Properties of point defects in crystals that contain fluorine: gap between filled and empty levels and maximum atomic spin moment

For 8 point defects in crystals that contain fluorine, the gap between filled and empty levels and maximum atomic spin moment were calculated with PBEsol, using VASP 6.6.1, and are collected in the table.

| crystal | crystal structure | defect | gap between filled and empty levels (eV) | max. spin moment of an atom (μB) |
|---|---|---|---|---|
| KMnF3 | cubic perovskite | Cs-doped, cell of 40 atoms | 2.4 | 4.5 |
| RbBF4 | Cmcm | F vacancy (site 2 of 2), cell of 35 atoms | 1.5 | 0.3 |
| CaF2 | fluorite | Ti-doped, cell of 48 atoms | 1.2 | 1.7 |
| SrF2 | Pnma | S-doped, cell of 24 atoms | 0.4 | 0.5 |
| KMgF3 | cubic perovskite | Hg-doped, cell of 35 atoms | 0.2 | 0.5 |
| Li4Co3OF8 | Cm | F vacancy (site 6 of 8), cell of 47 atoms | 0.1 | 2.7 |
| K2PtF6 | P-3m1 | K vacancy, cell of 26 atoms | 0.0 | 0.2 |
| ZrMnF6 | Fm-3m | Mn vacancy, cell of 31 atoms | 0.0 | 4.0 |

The maximum atomic spin moment ranges from 0.2 μB for the K vacancy in K2PtF6 to 4.5 μB for Cs-doped KMnF3. Within this set, the gap between filled and empty levels and the maximum atomic spin moment vary without a clear connection.